## Data for elemental crystals: volume per atom and elastic constant C11

The following table contains calculated values of the volume per atom and elastic constant C11 for 18 elemental crystals. The calculations were carried out in ABINIT with PBE.

| crystal | volume per atom (Å³) | C11 (GPa) |
|---|---|---|
| K (bcc) | 73.86 | 4 |
| Ba (bcc) | 63.89 | 11 |
| Na (bcc) | 37.13 | 9 |
| Te (P3_221) | 34.67 | 32 |
| Tl (bcc) | 31.32 | 30 |
| Sn (Pm-3m) | 29.51 | 105 |
| Si (diamond) | 20.44 | 152 |
| As (Pm-3m) | 20.37 | 181 |
| Ge (Pm-3m) | 19.93 | 146 |
| Ta (bcc) | 18.28 | 264 |
| Au (fcc) | 18.03 | 154 |
| Ag (bcc) | 18.01 | 82 |
| Ti (fcc) | 17.40 | 132 |
| Al (hcp) | 16.63 | 115 |
| Mo (bcc) | 15.82 | 462 |
| Pt (fcc) | 15.70 | 307 |
| Re (fcc) | 14.99 | 557 |
| Ir (fcc) | 14.48 | 590 |

Crystals with a higher elastic constant C11 mostly have a smaller volume per atom. Si and Ag run against this tendency. Although Si has the higher elastic constant C11 (152 GPa, compared with 82 GPa for Ag), its volume per atom of 20.44 Å³ is larger than the 18.01 Å³ of Ag. The lowest elastic constant C11 is obtained for K, with 4 GPa, and the highest for Ir, with 590 GPa.

Volumes calculated with PBE are usually slightly larger than measured ones, so the densities come out slightly too low.